### Results for crystals of space group P-6m2: density and volume per atom

The density and volume per atom of 10 crystals of space group P-6m2 were computed in GPAW at the PBE+D3(BJ) level and are listed here.

| crystal | density (g/cm³) | volume per atom (Å³) |
|---|---|---|
| TaSnTe2S2 | 7.40 | 23.15 |
| NbMoBr2N2 | 6.88 | 15.15 |
| TiWTe2Se2 | 8.01 | 22.28 |
| TiMo3S8 | 4.69 | 17.47 |
| VWMo2Se8 | 7.48 | 19.58 |
| WMoP2I2 | 8.27 | 19.92 |
| ScNbP2Cl2 | 3.99 | 18.80 |
| InB3N4 | 3.49 | 12.09 |
| TaMo3S8 | 5.69 | 17.63 |
| TiMoS4 | 4.25 | 17.73 |

The largest volume per atom in the table belongs to TaSnTe2S2, at 23.15 Å³, and the smallest to InB3N4, at 12.09 Å³. Crystals with a higher density mostly have a larger volume per atom as well.

The tendency fails for NbMoBr2N2 and ScNbP2Cl2. Although NbMoBr2N2 has the higher density, 6.88 g/cm³ against 3.99 g/cm³, its volume per atom of 15.15 Å³ is smaller than the 18.80 Å³ of ScNbP2Cl2. The relation is simple: density is mean atomic mass over volume per atom. Masses in u and volumes in Å³ give g/cm³ after multiplying by 1.6605. Split by whether they contain tungsten, the crystals differ in mean volume per atom: 20.59 Å³ for those 3, 17.43 Å³ for the others.